Here are 6 crystals that contain calcium with their elastic constant C11 and formation energy. The values come from LDA calculations run in GPAW 26.7.0.

```
crystal              C11 (GPa)  formation energy (eV/atom)
BaCa2Sb2 (P-3m1)            61                      -1.091
CaZrAl2Pb2 (I4mm)          117                      -0.279
Na2Ca3Te4 (P-43m)           29                      -1.174
CaLi2 (cubic Laves)         27                      -0.014
CaZnSbF (P4/nmm)           132                      -1.824
Ca2ZrPbO6 (P4/mmm)         256                      -2.651
```

The elastic constant C11 runs from 27 GPa for CaLi2 up to 256 GPa for Ca2ZrPbO6. Formation energy and elastic constant C11 tend to move in opposite directions here. The crystals with a higher formation energy mostly show a lower elastic constant C11. Compare CaZrAl2Pb2 and Na2Ca3Te4: CaZrAl2Pb2 has a formation energy of -0.279 eV/atom and Na2Ca3Te4 one of -1.174 eV/atom, so CaZrAl2Pb2 has the higher formation energy. Its elastic constant C11 is higher, though: 117 GPa for CaZrAl2Pb2, 29 GPa for Na2Ca3Te4.

These results don't show whether each crystal can be made. Some have only been described on paper.